**Crystals of space group P-3m1: densities of states near the Fermi level**

Using FLEUR with LDA, the densities of states near the Fermi level were calculated for 8 crystals of space group P-3m1. The table below shows what came out. The atomic positions and cell shapes come from an earlier relaxation with PBE. Unlike the other columns, the mean atomic mass needs no calculation of this kind. We can work it out from the formula alone.

| crystal | mean atomic mass (u) | DOS within 0.2 eV of the Fermi level (states/eV per atom) |
|---|---|---|
| CoNi2Si6 | 38 | 0.20 |
| ZrTi2N3 | 38 | 0.37 |
| Mn3HgTe4 | 109 | 0.69 |
| Mn3CdTe4 | 98 | 0.79 |
| CaAl2Si2 | 30 | 0.14 |
| Ti2MoN3 | 39 | 0.52 |
| Zr2InS3 | 66 | 0.49 |
| Mn3ZnTe4 | 93 | 0.75 |

The density of states near the Fermi level spans a range from 0.14 states/eV per atom for CaAl2Si2 up to 0.79 states/eV per atom for Mn3CdTe4. These are the lowest and highest values in the table. The mean atomic mass and the density of states near the Fermi level tend to go together here. In most cases, a crystal whose mean atomic mass is higher also has a density of states near the Fermi level that is higher, although there can be exceptions.

One exception is given by Mn3HgTe4 and Mn3CdTe4, with values of mean atomic mass of 109 u and 98 u and values of density of states near the Fermi level of 0.69 states/eV per atom and 0.79 states/eV per atom. Here the crystal with the higher mean atomic mass, Mn3HgTe4, has the lower density of states near the Fermi level. We might expect a steady trend when one element moves down its group. In Mn3ZnTe4 0.75 states/eV per atom, Mn3CdTe4 0.79 states/eV per atom, Mn3HgTe4 0.69 states/eV per atom, however, the density of states near the Fermi level goes up at some steps and down at others.